In this example, VASP and r2SCAN were used to calculate the mean nearest-neighbour distance, minimum direct gap and ionisation energy for 7 films that contain phosphorus, and the results are collected in the table below.

| crystal | crystal structure | film | mean nearest-neighbour distance (Å) | minimum direct gap (eV) | ionisation energy (eV) |
|---|---|---|---|---|---|
| AlIn2SbP2(11-20) | P-3m1 | 3.8 Å | 2.48 | 0.451 | 4.91 |
| Mg3P2(111) | Pn-3m | 6.9 Å | 2.51 | 1.815 | 4.24 |
| GaP(0001) | R-3m | 6.4 Å | 2.24 | 2.318 | 5.00 |
| Ga2SbP(11-20) | P3m1 | 4.1 Å | 2.37 | 1.826 | 5.54 |
| Ga2In3P5(100) | C2 | 13.5 Å | 2.43 | 1.547 | 4.77 |
| Ba2PCl(11-20) | R-3m | 6.9 Å | 3.11 | 0.895 | 2.90 |
| AlGa2InP4(010) | Cm | 9.8 Å | 2.36 | 2.030 | 5.67 |

A quick scan shows that the mean nearest-neighbour distance ranges from 2.24 Å for GaP(0001) up to 3.11 Å for Ba2PCl(11-20). Next, compare ionisation energy and mean nearest-neighbour distance. In this table, a higher ionisation energy usually goes along with a smaller mean nearest-neighbour distance. Exceptions do occur, such as AlIn2SbP2(11-20) compared with Ga2In3P5(100). With 4.91 eV against 4.77 eV, AlIn2SbP2(11-20) has the higher ionisation energy, but its mean nearest-neighbour distance (2.48 Å) is larger than that of Ga2In3P5(100) (2.43 Å).